**Point defects in crystals that contain aluminium: change in volume per atom and distance to the site's neighbours**

The table below lists change in volume per atom and distance to the site's neighbours for 14 point defects in crystals that contain aluminium. All values were calculated with PET-OMAD-S in UPET.

| crystal | crystal structure | defect | change in volume (%) | mean distance to neighbours (Å) |
|---|---|---|---|---|
| AlCoO3 | R-3 | Ga-doped, cell of 40 atoms | 0.80 | 1.978 |
| Al2GaN3 | Cm | Sn-doped, cell of 36 atoms | 2.19 | 2.052 |
| Ti3NbAl2C2 | P3m1 | Cl-doped, cell of 32 atoms | 1.75 | 2.268 |
| Sc3AlInN5 | I4mm | 10% C | 1.60 | 2.283 |
| Al3InAs3P | Pm | Zn-doped, cell of 32 atoms | −0.04 | 2.424 |
| GaAlP2 | P3m1 | Cd-doped, cell of 36 atoms | 1.18 | 2.493 |
| Al4CuIr | I422 | Ni-doped, cell of 24 atoms | −0.26 | 2.506 |
| BaAl2P2 | P6_3/mmc | As-doped, cell of 30 atoms | 0.71 | 2.529 |
| Al6As | R-3m | 8.33% Ge | −1.71 | 2.610 |
| Al4CuPt | R-3m | Cd-doped, cell of 24 atoms | 1.78 | 2.629 |
| AlGaIn2Sb4 | P-4m2 | Si-doped, cell of 32 atoms | −0.29 | 2.634 |
| TiTaAl6 | Cmmm | V-doped, cell of 32 atoms | −0.98 | 2.773 |
| Ta3Al5 | P4/mmm | Si-doped, cell of 32 atoms | −0.52 | 2.815 |
| Hf5Al2C3 | R-3m | Zn-doped, cell of 30 atoms | −0.27 | 3.118 |

Zn-doped Hf5Al2C3 has the largest distance to the site's neighbours in the table, at 3.118 Å. Ga-doped AlCoO3 has the smallest, at 1.978 Å. Distance to the site's neighbours and change in volume per atom mostly move in opposite directions. Where the distance to the site's neighbours is larger, the change in volume per atom is usually smaller.

Cd-doped Al4CuPt is one case that doesn't fit. Its distance to the site's neighbours of 2.629 Å is larger than the 2.424 Å of Zn-doped Al3InAs3P. Its change in volume per atom of 1.78 % is larger than the −0.04 % of Zn-doped Al3InAs3P. Zn-doped Hf5Al2C3 and Al6As with 8.33% Ge form a further exception. Zn-doped Hf5Al2C3 has 3.118 Å for its distance to the site's neighbours and Al6As with 8.33% Ge has 2.610 Å, so the distance to the site's neighbours of Zn-doped Hf5Al2C3 is larger. Even so, Zn-doped Hf5Al2C3 has a change in volume per atom of −0.27 %, which is larger than the −1.71 % of Al6As with 8.33% Ge. With 2.629 Å and 2.634 Å, Cd-doped Al4CuPt and Si-doped AlGaIn2Sb4 are close in distance to the site's neighbours. In change in volume per atom they are not, at 1.78 % against −0.29 %.